**Lattice parameter b and lattice parameter c for a set of crystals of space group Cmmm that contain phosphorus**

This table lists the lattice parameter b and lattice parameter c of 6 crystals of space group Cmmm that contain phosphorus, which I calculated with PET-OMat-S in UPET.

```
crystal         b (Å)  c (Å)
In4SbAs2P     11.5730   4.00
Al2In2SbAs2P  11.1565   3.89
Al4SbAs2P     10.7253   3.72
TaNb3P4       10.1651   3.60
HfNi4AsP       9.9031   3.64
NbPSe4         8.9142   3.71
```

Crystals with a larger lattice parameter c mostly have a larger lattice parameter b as well. This does not hold for NbPSe4 and TaNb3P4: NbPSe4 has the larger lattice parameter c of the two, 3.71 Å against 3.60 Å, and still the smaller lattice parameter b, 8.9142 Å against 10.1651 Å. The 3 crystals that contain antimony have a mean lattice parameter c of 3.87 Å, the others one of 3.65 Å. The lattice parameter c is largest for In4SbAs2P, at 4.00 Å, and smallest for TaNb3P4, at 3.60 Å.